For 9 crystals of space group P4/nmm, I calculated the Poisson's ratios with LDA, using CP2K. The values are collected below. The mean atomic mass follows from the formula alone and was not calculated.

```
crystal  Poisson's ratio  mean atomic mass (u)
ZrTiAl6           0.1807                 37.62
ZrSiS             0.2173                 50.46
SnO               0.2202                 67.35
ZrSiTe            0.1939                 82.30
BiClO             0.2959                 86.81
BiBrO             0.2562                101.63
PbO               0.3002                111.60
BiIO              0.2513                117.29
Pb2SeS            0.2665                131.36
```

On the whole, the Poisson's ratio follows the mean atomic mass: where the mean atomic mass is higher, the Poisson's ratio is usually higher too. An exception is BiIO: its mean atomic mass (117.29 u) is higher than that of BiClO (86.81 u), yet its Poisson's ratio (0.2513) is lower than that of BiClO (0.2959). The Poisson's ratio falls at every step of the series BiClO 0.2959, BiBrO 0.2562, BiIO 0.2513, in which one element descends its group. ZrTiAl6 shows the lowest Poisson's ratio (0.1807), and PbO the highest (0.3002). For the 3 crystals that contain zirconium, the Poisson's ratio averages 0.1973. The remaining crystals average 0.2651.